# Crystals that contain tin, calculated density, volume per atom and minimum direct gap

Calculations with r2SCAN in the unnamed code were performed for 9 crystals that contain tin, and the resulting density, volume per atom and minimum direct gap are collected in the table below. Unlike the other columns, the mean atomic mass was not calculated but derived from the formula.

| crystal | structure | density (g/cm³) | mean atomic mass (u) | volume per atom (Å³) | minimum direct gap (eV) |
|---|---|---|---|---|---|
| ZrSnS4 | I-4 | 3.1 | 56.4 | 29.8 | 1.9 |
| Hg4GeSnSe8 | C2 | 6.9 | 116.1 | 28.1 | 0.7 |
| SnPb3O4 | I4mm | 8.2 | 100.5 | 20.3 | 2.3 |
| Mg2SnS3 | Immm | 3.6 | 43.9 | 20.3 | 1.3 |
| WSn2 | P6_422 | 12.0 | 140.4 | 19.4 | 0.5 |
| TiFe2Sn | Heusler | 8.6 | 69.6 | 13.4 | 0.4 |
| ScNbSn2O6 | P4/mmm | 5.9 | 47.1 | 13.3 | 1.4 |
| HfSnO4 | P2_1/c | 8.1 | 60.2 | 12.4 | 3.3 |
| ZnSi2SnO7 | C2 | 4.7 | 32.0 | 11.3 | 4.1 |

For most entries, a higher mean atomic mass is accompanied by a higher density. An exception is found in ZrSnS4 and ZnSi2SnO7: ZrSnS4 has the higher mean atomic mass of the two (56.4 u against 32.0 u), yet its density is lower than that of ZnSi2SnO7 (3.1 g/cm³ against 4.7 g/cm³). Heavier atoms would by themselves give ZrSnS4 the higher density. The volume per atom of ZrSnS4, 29.8 Å³, is however sufficiently above that of ZnSi2SnO7, 11.3 Å³, that ZrSnS4 is the less dense crystal, as follows from density being mean atomic mass divided by volume per atom. The tendency is also not followed by Hg4GeSnSe8 and TiFe2Sn. For Hg4GeSnSe8, the mean atomic mass (116.1 u) is higher than for TiFe2Sn (69.6 u), but the density (6.9 g/cm³) is lower than for TiFe2Sn (8.6 g/cm³). The lower density of Hg4GeSnSe8 compared with TiFe2Sn results from the room taken up by its atoms: the volume per atom is 28.1 Å³ for Hg4GeSnSe8 against 13.4 Å³ for TiFe2Sn. The mean atomic mass of Hg4GeSnSe8 is in fact larger, but density is mass per volume, and the difference in volume is the greater effect. The density ranges from 3.1 g/cm³ for ZrSnS4 to 12.0 g/cm³ for WSn2. Calculations of this kind do not show whether all of these crystals can be made, and some of them exist only on paper.